# Crystals of space group R3m that contain oxygen: band gaps

For this exercise I calculated the band gaps of 7 crystals of space group R3m that contain oxygen with LAK, running VASP 6.6.1, and collected the results in the table below. I took crystal structures that had already been relaxed with r2SCAN. I did not calculate the mean atomic mass. It comes directly from the chemical formula.

```
crystal    band gap (eV)  mean atomic mass (u)
CsBrO3               4.6                  52.2
Ca2ZrHfO6            4.5                  44.6
RbBrO3               4.4                  42.7
LiBrO3               4.3                  27.0
KBrO3                4.2                  33.4
NaBrO3               4.0                  30.2
KSiAsO               0.7                  39.5
```

The largest band gap in the table belongs to CsBrO3 (4.6 eV), the smallest to KSiAsO (0.7 eV). On the whole, mean atomic mass rises with band gap in this table, though not in every case. Compare LiBrO3 with KSiAsO: with band gap values of 4.3 eV and 0.7 eV, the band gap of LiBrO3 is larger. Its mean atomic mass, however, is lower, at 27.0 u against 39.5 u.